## Computed values for point defects in crystals that contain gold: maximum atomic spin moment, distance to the site's neighbours, density of states near the Fermi level and change in volume per atom

The table below lists the maximum atomic spin moment, distance to the site's neighbours, density of states near the Fermi level and change in volume per atom of 6 point defects in crystals that contain gold, all calculated with PBEsol in Quantum ESPRESSO.

| crystal | crystal structure | defect | max. spin moment of an atom (μB) | mean distance to neighbours (Å) | DOS within 0.4 eV of the Fermi level (states/eV per atom) | change in volume (%) |
|---|---|---|---|---|---|---|
| CuAu3 | P4/mmm | Fe-doped, cell of 32 atoms | 3.062 | 2.728 | 0.4 | 0.26 |
| TiAu4 | I4/m | 25% V | 1.986 | 2.842 | 0.6 | −0.25 |
| TiAu2 | I4/mmm | 20% Zr, −0.8% biaxial strain in the (001) plane | 0.301 | 2.838 | 0.6 | 1.45 |
| MnAu | CsCl type | Cu-doped, cell of 32 atoms | 3.843 | 2.726 | 0.6 | −0.68 |
| Mn2Co3Au3 | P-4m2 | 16.7% Ni | 3.605 | 2.616 | 0.8 | −0.12 |
| V3Au | Pm-3n | Cd-doped, cell of 32 atoms | 0.030 | 2.718 | 1.4 | 0.53 |

In this set, Cu-doped MnAu stands at the top in maximum atomic spin moment, with 3.843 μB, and Cd-doped V3Au at the bottom, with 0.030 μB. In general, the change in volume per atom is smaller where the maximum atomic spin moment is larger, with some exceptions. The comparison of Fe-doped CuAu3 with TiAu4 with 25% V runs against this pattern. Although Fe-doped CuAu3 has a larger maximum atomic spin moment (3.062 μB versus 1.986 μB), its change in volume per atom of 0.26 % is larger than that of TiAu4 with 25% V (−0.25 %).